Using VASP 6.6.1 with PBE, the surface energy, mean nearest-neighbour distance, work function and density of states near the Fermi level were calculated for each of 8 films that contain titanium, and the table records the results.

```
crystal         crystal structure    film  surface energy (J/m²)  mean nearest-neighbour distance (Å)  work function (eV)  DOS within 0.2 eV of the Fermi level (states/eV per atom)
TiSi(010)                    Cmmm   6.3 Å                   1.11                                 2.63               3.558                                                       0.76
Ti3Sn(0001)              P6_3/mmc   7.1 Å                   1.62                                 2.87               4.199                                                       2.04
TiNbSi4(010)                 Amm2   7.1 Å                   1.80                                 2.48               4.564                                                       0.49
HfTiSi2(010)               P2_1/m   5.6 Å                   1.83                                 2.50               3.945                                                       0.52
TiO(10-10)                  P-62m  16.0 Å                   1.89                                 2.02               3.642                                                       0.46
TiCu(100)                  P4/nmm   6.2 Å                   2.01                                 2.56               3.587                                                       1.11
Zr2TiN3(10-10)              P-3m1   8.3 Å                   2.53                                 2.10               3.643                                                       0.56
HfTiN(010)                   Cmmm  15.1 Å                   2.58                                 2.14               3.573                                                       0.77
```

Of all entries, HfTiN(010) had the highest surface energy (2.58 J/m²) and TiSi(010) the lowest surface energy (1.11 J/m²). On the whole, the mean nearest-neighbour distance was smaller where the surface energy was higher. For TiCu(100) compared with TiNbSi4(010), the tendency was reversed. The surface energy was 2.01 J/m² against 1.80 J/m², while the mean nearest-neighbour distance was 2.56 Å against 2.48 Å, so TiCu(100) had the higher surface energy and still the larger mean nearest-neighbour distance.